The values of volume per atom and density below were calculated, not measured. They cover 9 crystals of space group P-43m and were obtained with SevenNet-0 in SevenNet. Unlike the other columns, the mean atomic mass follows from the formula and was not calculated.

| crystal | volume per atom (Å³) | mean atomic mass (u) | density (g/cm³) |
|---|---|---|---|
| In7Au4Pd | 23.960 | 141.5 | 9.81 |
| ZnCd3O4 | 15.769 | 58.3 | 6.14 |
| Cd3Cu3P4 | 18.995 | 65.2 | 5.70 |
| Cd4TeSe3 | 31.473 | 101.8 | 5.37 |
| Al3BSb4 | 26.694 | 72.3 | 4.50 |
| Al3GaSb4 | 30.229 | 79.7 | 4.38 |
| Y3ZnTlP4 | 30.222 | 73.4 | 4.03 |
| BeCu3S4 | 16.961 | 41.0 | 4.01 |
| Al3GaP4 | 20.877 | 34.3 | 2.73 |

As a tendency, a higher mean atomic mass goes with a larger volume per atom. One exception involves In7Au4Pd and Al3GaSb4. Of the two, In7Au4Pd has the higher mean atomic mass, 141.5 u to 79.7 u. Its volume per atom, at 23.960 Å³, is smaller than the 30.229 Å³ of Al3GaSb4. The largest volume per atom belongs to Cd4TeSe3. The smallest belongs to ZnCd3O4.